For 11 films that contain strontium, the surface energy, work function and band gap were calculated with PBEsol in GPAW. The values are given below.

| crystal | crystal structure | film | surface energy (J/m²) | work function (eV) | band gap (eV) |
|---|---|---|---|---|---|
| Sr2LiGe3(010) | Pnnm | 17.6 Å | 0.42 | 2.52 | 0.0 |
| SrHf5(110) | P2/m | 11.1 Å | 1.26 | 2.89 | 0.0 |
| Sr2AuC(001) | Cmcm | 10.0 Å | 0.57 | 2.93 | 0.0 |
| BaSrSi4(100) | I-4m2 | 6.7 Å | 0.88 | 3.27 | 0.0 |
| SrScSi2Sn2(010) | Amm2 | 4.2 Å | 0.66 | 3.28 | 0.0 |
| SrZnCuGe2(100) | I-4m2 | 4.2 Å | 0.98 | 3.67 | 0.0 |
| SrNiCuAs2(100) | I-4m2 | 4.1 Å | 0.87 | 3.68 | 0.0 |
| SrAl4(100) | I4/mmm | 6.6 Å | 0.95 | 3.89 | 0.0 |
| SrRu2As2(100) | I4/mmm | 6.3 Å | 1.55 | 4.02 | 0.0 |
| SrNi2Ge2(101) | I4/mmm | 3.8 Å | 1.16 | 4.46 | 0.0 |
| SrB6(110) | Pm-3m | 11.8 Å | 3.06 | 4.95 | 0.0 |

Surface energy: maximum for SrB6(110) (3.06 J/m²), minimum for Sr2LiGe3(010) (0.42 J/m²). The work function and the surface energy tend to increase together. SrNiCuAs2(100) and SrHf5(110) run against this. SrNiCuAs2(100) has the larger work function (3.68 eV against 2.89 eV), but its surface energy, 0.87 J/m², is lower than the 1.26 J/m² of SrHf5(110).